# Crystals that contain oxygen compared by formation energy, band gap on the k-point mesh, volume per atom and maximum atomic spin moment

Below are calculated values of formation energy, band gap on the k-point mesh, volume per atom and maximum atomic spin moment for 7 crystals that contain oxygen. The calculations used PBE+U in VASP 6.6.1. A gap below 0.1 eV counts as zero.

| crystal | formation energy (eV/atom) | gap on the k-point mesh (eV) | volume per atom (Å³) | max. spin moment of an atom (μB) |
|---|---|---|---|---|
| Cs2Na2VO4 (C2/m) | -1.812 | 1.3 | 18.8 | 1.0 |
| Sr5V4NiO14 (P1) | -2.754 | 1.0 | 14.0 | 1.8 |
| Ba2CrReO6 (I4/mmm) | -2.616 | 0.0 | 13.2 | 2.8 |
| Na4Co2O5 (P2_1/c) | -1.573 | 1.5 | 13.4 | 2.9 |
| TiFe4SnO8 (I-4m2) | -2.057 | 1.2 | 11.9 | 3.7 |
| Sr2FeSb2O8 (C2/m) | -2.195 | 1.8 | 18.0 | 3.8 |
| Rb5GdMo4O16 (P2/m) | -2.413 | 4.1 | 18.9 | 6.8 |

Sorting by volume per atom roughly sorts by band gap on the k-point mesh in the same direction. The match is not exact. Cs2Na2VO4 has a larger volume per atom than Na4Co2O5, at 18.8 Å³ against 13.4 Å³. Yet its band gap on the k-point mesh is smaller, at 1.3 eV against 1.5 eV. Cs2Na2VO4 and Rb5GdMo4O16 match closely in volume per atom (18.8 Å³, 18.9 Å³). Their band gap on the k-point mesh values of 1.3 eV and 4.1 eV do not.